All values below are calculated results, not measurements: minimum direct gap, density and mean nearest-neighbour distance of 8 crystals of three elements, obtained with revPBE+D3 using SIESTA 5.4.2.

| crystal | structure | minimum direct gap (eV) | density (g/cm³) | mean nearest-neighbour distance (Å) |
|---|---|---|---|---|
| Na2CO3 | C2/m | 4.201 | 2.425 | 1.6968 |
| RbLuSe2 | R-3m | 2.781 | 5.771 | 3.0020 |
| Li2CO3 | P6_3/m | 5.417 | 2.273 | 1.5432 |
| MgZnO2 | R3m | 1.849 | 4.072 | 1.9987 |
| Ga7As2P5 | R3m | 1.229 | 4.342 | 2.3955 |
| CsSbF6 | R-3 | 4.508 | 3.989 | 2.1133 |
| MgSnO2 | P4/nmm | 1.842 | 4.777 | 2.0974 |
| MgZnO2 | Pmn2_1 | 2.004 | 4.070 | 2.0008 |

The density of RbLuSe2 is the highest in the set (5.771 g/cm³), and that of Li2CO3 is the lowest (2.273 g/cm³). Crystals with a higher density tend to have a larger mean nearest-neighbour distance as well, though not without exceptions. MgZnO2 (R3m) and CsSbF6 do not fit the tendency. The density of MgZnO2 (R3m) is higher (4.072 g/cm³ against 3.989 g/cm³), while its mean nearest-neighbour distance is smaller (1.9987 Å against 2.1133 Å). 5 of the crystals contain oxygen. Their mean density is 3.523 g/cm³, compared with 4.701 g/cm³ for the rest.